## Calculated minimum optical phonon frequency, maximum zone-centre phonon frequency without LO shift, mean nearest-neighbour distance and formation energy for crystals that contain aluminium

The table below gives the minimum optical phonon frequency, maximum zone-centre phonon frequency without LO shift, mean nearest-neighbour distance and formation energy of 15 crystals that contain aluminium, calculated with PET-OMAD-S in UPET 0.3.1.

```
crystal      structure  min. optical phonon at Γ (cm⁻¹)  max. phonon at Γ, no LO shift (cm⁻¹)  mean nearest-neighbour distance (Å)  formation energy (eV/atom)
AlGa5Bi6          P3m1                            18.51                                272.16                               2.7388                        0.07
Al2Cu5Ag          R-3m                            65.11                                275.09                               2.4840                       -0.13
Ti2TaAl5        P4/mmm                           134.07                                328.72                               2.7642                       -0.34
Al2Ga2InAs5      I-4m2                            47.39                                369.04                               2.4782                       -0.32
CaAl2Si2         P-3m1                           120.20                                373.55                               2.5995                       -0.30
YAlAsP             R3m                            46.29                                397.60                               2.4768                       -0.67
LuAlHgC2         P-4m2                          -137.28                                531.26                               2.3275                        0.62
Al2InAsN2         Imm2                            96.83                                646.46                               2.0495                       -0.58
TiAlN2           P-4m2                           268.20                                651.54                               1.9276                       -1.35
AlGaInN3            Cc                           115.47                                686.49                               1.9458                       -0.70
Al2GaAs2N         Imm2                            90.58                                687.08                               2.1041                       -0.46
Al4In2Sb5N        P3m1                          -204.62                                719.80                               2.5092                        0.03
Y2AlInN4          P3m1                            51.73                                737.33                               2.0839                       -1.05
AlMoN2            P3m1                           178.16                                767.61                               1.8982                       -0.79
Al5GaN6             Pm                           149.99                                770.69                               1.8969                       -1.33
```

At 0.62 eV/atom, the formation energy of LuAlHgC2 exceeds that of every other entry, and at -1.35 eV/atom, the formation energy of TiAlN2 is below all the rest. As a rule, though not without exceptions, the crystals with a larger mean nearest-neighbour distance are also those with a higher formation energy. One departure from the trend involves Ti2TaAl5 and LuAlHgC2. The mean nearest-neighbour distance is 2.7642 Å for Ti2TaAl5 and 2.3275 Å for LuAlHgC2, whereas the formation energy is -0.34 eV/atom and 0.62 eV/atom respectively, so the formation energy of Ti2TaAl5 is lower despite its larger mean nearest-neighbour distance. The 8 crystals that contain nitrogen have a mean formation energy of -0.78 eV/atom, against -0.15 eV/atom for the rest.

Negative frequencies in the table denote imaginary modes. Where one appears, the structure is not stable in the form given.